For 9 films with (001) faces, the minimum direct gap, electron affinity and mean nearest-neighbour distance were calculated with r2SCAN, using the unnamed plane-wave code, and the results are collected in the following table.

| crystal | crystal structure | film | minimum direct gap (eV) | electron affinity (eV) | mean nearest-neighbour distance (Å) |
|---|---|---|---|---|---|
| TiO2(001) | Pnma | 18.0 Å | 3.19 | 3.815 | 1.829 |
| Li2O(001) | Pnma | 11.7 Å | 3.11 | 0.860 | 1.898 |
| HfO2(001) | rutile | 9.6 Å | 4.57 | 1.734 | 1.971 |
| ZrHfO4(001) | P-42_1m | 19.3 Å | 4.07 | 1.727 | 2.031 |
| ScN(001) | rock salt | 15.8 Å | 0.33 | 3.359 | 2.211 |
| CdO(001) | rock salt | 18.8 Å | 1.57 | 4.777 | 2.348 |
| Sr2NF(001) | Fd-3m | 5.3 Å | 0.85 | 1.471 | 2.483 |
| HfTe2(001) | Fd-3m | 5.6 Å | 1.06 | 4.501 | 2.768 |
| CdSb(001) | Pbca | 8.7 Å | 1.02 | 3.680 | 2.805 |

Crystals with a larger mean nearest-neighbour distance are generally found to have a smaller minimum direct gap, although the trend is not followed in every case. An exception to this is found in HfTe2(001) and ScN(001). The mean nearest-neighbour distance of HfTe2(001) is larger (2.768 Å against 2.211 Å), yet its minimum direct gap is larger, at 1.06 eV compared with 0.33 eV.

The same is observed for HfO2(001) relative to TiO2(001): with 1.971 Å against 1.829 Å, the mean nearest-neighbour distance of HfO2(001) is larger, and yet its minimum direct gap is larger, at 4.57 eV compared with 3.19 eV. The table may be divided into the 5 crystals that contain oxygen and the others. The mean minimum direct gap is 3.30 eV in the first group and 0.82 eV in the second.